For 9 crystals that contain iron, the volume per atom and density were calculated with SevenNet-0 in SevenNet 0.13.0. The results are given in the following table. The mean atomic mass listed in the table is obtained from the formula and not from the calculations.

```
crystal         structure  volume per atom (Å³)  density (g/cm³)  mean atomic mass (u)
Cs2CdFeC6N6         Fm-3m                 19.62              3.1                  36.9
Li2Fe3TeO8         P6_3mc                 11.12              4.7                  31.2
Ca2TaFeO6          P4/mmm                 12.60              5.4                  41.3
ZrFe2PbO6              R3                 12.50              6.7                  50.6
Fe2Ni        antifluorite                 13.31              7.1                  56.8
FeAuSO               Cmme                 15.91              7.9                  75.2
Fe4CoNi3           I4/mmm                 11.30              8.4                  57.3
FePd            CsCl type                 14.24              9.5                  81.1
FePd6Pt            P4/mmm                 15.06             12.3                 111.2
```

A tendency is apparent: where the density is higher, the mean atomic mass is usually higher as well. This does not hold for Li2Fe3TeO8 and Cs2CdFeC6N6. The density is 4.7 g/cm³ for Li2Fe3TeO8 and 3.1 g/cm³ for Cs2CdFeC6N6, whereas the mean atomic mass is 31.2 u for Li2Fe3TeO8 and 36.9 u for Cs2CdFeC6N6, so that the mean atomic mass of Li2Fe3TeO8 is lower. Although the atoms of Cs2CdFeC6N6 are heavier, its density is lower than that of Li2Fe3TeO8. This follows from the larger volume per atom: 19.62 Å³ for Cs2CdFeC6N6 and 11.12 Å³ for Li2Fe3TeO8.

Whether all of these crystals can be made is not shown by calculations of this kind. Several may exist only on paper.